### Table of densities of states near the Fermi level for crystals of four elements

Calculated data: densities of states near the Fermi level of 10 crystals of four elements. Method: PBEsol. Program: CP2K. The calculations use structures relaxed beforehand with PBE+D3(BJ). The mean atomic mass is not a calculated result. It follows from the formula.

| crystal | structure | DOS within 0.2 eV of the Fermi level (states/eV per atom) | mean atomic mass (u) |
|---|---|---|---|
| NbWSe2S2 | Pm | 0.39 | 83.13 |
| NbSn2Se2S4 | P3m1 | 0.28 | 68.50 |
| BiSbI4Cl4 | Pmmm | 0.68 | 98.01 |
| As4TeSeO4 | C2/m | 0.03 | 57.03 |
| TaMoSeS3 | P3m1 | 0.41 | 75.34 |
| VSbI4Cl4 | Pmmm | 0.41 | 82.21 |
| TaWSe3S | P3m1 | 0.44 | 105.63 |
| TaSnSeS3 | P3m1 | 0.44 | 79.14 |
| TaNbSe2S2 | P-6m2 | 0.85 | 82.65 |
| NbWMoS6 | Cm | 0.33 | 62.78 |

Density of states near the Fermi level ranges from 0.03 states/eV per atom for As4TeSeO4 to 0.85 states/eV per atom for TaNbSe2S2. The mean atomic mass follows the density of states near the Fermi level in most cases. A higher density of states near the Fermi level tends to mean a higher mean atomic mass. An example that breaks the trend is TaSnSeS3, whose density of states near the Fermi level of 0.44 states/eV per atom is higher than the 0.39 states/eV per atom of NbWSe2S2, but whose mean atomic mass of 79.14 u is lower than the 83.13 u of NbWSe2S2. TaNbSe2S2 and TaWSe3S also break the trend. TaNbSe2S2 has the higher density of states near the Fermi level (0.85 states/eV per atom against 0.44 states/eV per atom), but its mean atomic mass of 82.65 u is lower than the 105.63 u of TaWSe3S.